Listed: Drude plasma energy and density of states near the Fermi level of 7 crystals of two elements, computed with PBE in VASP.

```
crystal   structure  Drude plasma energy (eV)  DOS within 0.2 eV of the Fermi level (states/eV per atom)
MgRh      CsCl type                     6.779                                                       0.63
AgPt3    Cu3Au type                     6.355                                                       0.94
MgNi      CsCl type                     6.071                                                       0.65
Al3Pt2        P-3m1                     5.403                                                       0.18
CaPb3    Cu3Au type                     4.576                                                       0.38
AgW4           I4/m                     4.490                                                       0.80
V2N          rutile                     4.121                                                       0.91
```

MgRh has the highest Drude plasma energy in the table, at 6.779 eV. V2N has the lowest, at 4.121 eV. The Drude plasma energy and the density of states near the Fermi level appear unrelated here. CaPb3 and AgW4 have nearly the same Drude plasma energy (4.576 eV and 4.490 eV), but their density of states near the Fermi level differs clearly: 0.38 states/eV per atom against 0.80 states/eV per atom.